The table lists the work function and density of states near the Fermi level of 15 films with (110) faces, calculated with HSE06 in the unnamed plane-wave code. Structure relaxation was done separately, with PBEsol.

```
crystal,crystal structure,film,work function (eV),DOS within 0.2 eV of the Fermi level (states/eV per atom)
V4SeO7(110),–,"13 Å, Se at the surface",5.7,0.07
TiRu2Si(110),–,"15 Å, Si at the surface",4.2,0.20
FeSi(110),–,"14 Å, Fe at the surface",5.0,0.20
ZnAl5Pd6(110),–,"10 Å, Zn at the surface",4.2,0.24
Ti7Ru14Si5Pb2(110),–,"15 Å, Pb at the surface",4.2,0.25
Ti8V4C3O3(110),–,"7 Å, V at the surface",3.0,0.27
In2Te(110),C2/m,12.4 Å,4.2,0.27
BaZnPdSb2(110),P4/nmm,7.1 Å,3.9,0.31
Al2GaCo3(110),P4/mmm,8.0 Å,4.7,0.33
AlPd(110),–,"10 Å, Al at the surface",4.6,0.36
Ti10Ta5Bi3P2(110),–,"12 Å, P at the surface",4.0,0.57
Ti4CO(110),–,"7 Å, Ti at the surface",3.2,0.62
V3PtRu2(110),–,"13 Å, Pt at the surface",4.8,0.63
Nb2Au3(110),I4/mmm,4.1 Å,4.3,0.72
VRu(110),–,"13 Å, Ru at the surface",4.6,0.92
```

There is no evident relation between work function and density of states near the Fermi level in these data. Averaged over the 5 crystals that contain titanium, the work function is 3.7 eV. The remaining crystals average 4.6 eV.